### Young's modulus, elastic constant C12 and volume per atom of crystals that contain gallium, calculated

This memo covers 16 crystals that contain gallium. For each, Young's modulus, elastic constant C12 and volume per atom were calculated with PBE+D3(BJ), using VASP.

| crystal | Young's modulus (GPa) | C12 (GPa) | volume per atom (Å³) |
|---|---|---|---|
| GaIn3Te4 (P3m1) | 36.2 | 17.41 | 33.98 |
| GaInTeSe (P-6m2) | 39.5 | 19.92 | 29.74 |
| GaSb (zinc blende) | 74.2 | 35.86 | 28.83 |
| Ga2TeSe (P3m1) | 44.5 | 20.93 | 27.06 |
| GaIn3S4 (P3m1) | 45.1 | 26.29 | 25.08 |
| GaSe (P6_3mc) | 48.9 | 24.51 | 24.47 |
| GaSe (P-6m2) | 48.3 | 25.01 | 24.42 |
| GaInS2 (P-3m1) | 46.3 | 26.61 | 23.82 |
| GaInS2 (P6_3mc) | 47.0 | 26.22 | 23.80 |
| GaInS2 (P3m1) | 48.0 | 27.40 | 23.69 |
| Ga2SeS (P-3m1) | 50.8 | 26.19 | 22.96 |
| AlGaSeS (P3m1) | 50.3 | 26.86 | 22.95 |
| Ga2SeS (P3m1) | 52.6 | 26.38 | 22.87 |
| GaS (R-3m) | 54.2 | 29.90 | 21.50 |
| Cs2GaTlF6 (Fm-3m) | 36.3 | 21.42 | 19.79 |
| GaN (zinc blende) | 261.3 | 138.26 | 11.53 |

Crystals with a higher elastic constant C12 mostly have a higher Young's modulus as well. An exception: GaIn3S4 has a higher elastic constant C12 than GaSe (P6_3mc) (26.29 GPa, 24.51 GPa), but a lower Young's modulus (45.1 GPa, 48.9 GPa). GaInS2 (P-3m1) and Ga2SeS (P-3m1) are another exception. GaInS2 (P-3m1) has the higher elastic constant C12 (26.61 GPa against 26.19 GPa), but its Young's modulus is lower (46.3 GPa against 50.8 GPa). GaN has the highest Young's modulus in the table, at 261.3 GPa. GaIn3Te4 has the lowest, at 36.2 GPa.